This table contains 15 point defects in crystals that contain aluminium. For each, the distance to the site's neighbours and change in volume per atom were calculated with PBEsol in the unnamed code.

| crystal | crystal structure | defect | mean distance to neighbours (Å) | change in volume (%) |
|---|---|---|---|---|
| Y3ScAl4In4N12 | P3m1 | C-doped, cell of 24 atoms | 2.317 | 1.02 |
| Al2CoO4 | spinel | Cu-doped, cell of 56 atoms | 1.986 | -0.03 |
| Nb2Al5Cu2Rh5 | P4mm | 10% Sn | 2.663 | 1.74 |
| ThAl8Pd4 | I4/mmm | Fe-doped, cell of 26 atoms | 2.596 | -1.47 |
| Al7Si | P4/mmm | Sn-doped, cell of 64 atoms | 2.915 | 1.33 |
| Al6C3N2 | R-3m | Zn-doped, cell of 44 atoms | 2.085 | 0.52 |
| Al2Cu3Pt5 | C2/m | 20% Zn | 2.676 | -0.85 |
| AlBiO3 | R3c | Ga-doped, cell of 40 atoms | 1.980 | 1.14 |
| YAl3B4O12 | R32 | Zn-doped, cell of 40 atoms | 2.031 | 2.04 |
| Al4CuPt3 | R3 | 6.25% Sn | 2.702 | 1.92 |
| Al6CuRh | P4/mmm | Fe-doped, cell of 32 atoms | 2.788 | -1.31 |
| AlGa3In2N6 | P3m1 | 16.7% Ge | 2.467 | 12.60 |
| AlGa5SbAs5 | P3m1 | 5% Ge | 2.424 | -0.27 |
| AlIn3N4 | Cm | Si-doped, cell of 32 atoms | 2.414 | 4.11 |
| Al2GaInP4 | R3m | Cd-doped, cell of 32 atoms | 2.490 | 1.02 |

Within this table, knowing the distance to the site's neighbours of a crystal does not indicate its change in volume per atom.